For 7 crystals of space group I4/mmm, the minimum direct gap, elastic constant C44, formation energy and lattice parameter a given below were calculated with WC using SIESTA 5.4.2.

```
crystal   minimum direct gap (eV)  C44 (GPa)  formation energy (eV/atom)   a (Å)
Sc2GaN3                       0.4     154.59                      -1.659  3.1320
Y2GaN3                        0.7     105.35                      -1.412  3.3857
Ti2N2O                        1.0      27.19                      -2.223  3.7653
BaLi2Se2                      1.6      22.04                      -1.680  4.1137
BaAg2Se2                      0.8      18.99                      -0.961  4.1761
BaCu2Se2                      0.4      14.74                      -0.921  4.0294
Zr2N2O                        1.8      14.65                      -2.377  3.9990
```

The elastic constant C44 ranges from 14.65 GPa for Zr2N2O to 154.59 GPa for Sc2GaN3. A larger lattice parameter a tends to go with a lower elastic constant C44. The tendency does not hold for BaLi2Se2 and Zr2N2O: the lattice parameter a of BaLi2Se2 is larger (4.1137 Å against 3.9990 Å), while its elastic constant C44 is higher (22.04 GPa against 14.65 GPa). Averaged over the 3 crystals that contain selenium, the elastic constant C44 is 18.59 GPa, compared with 75.44 GPa for the rest.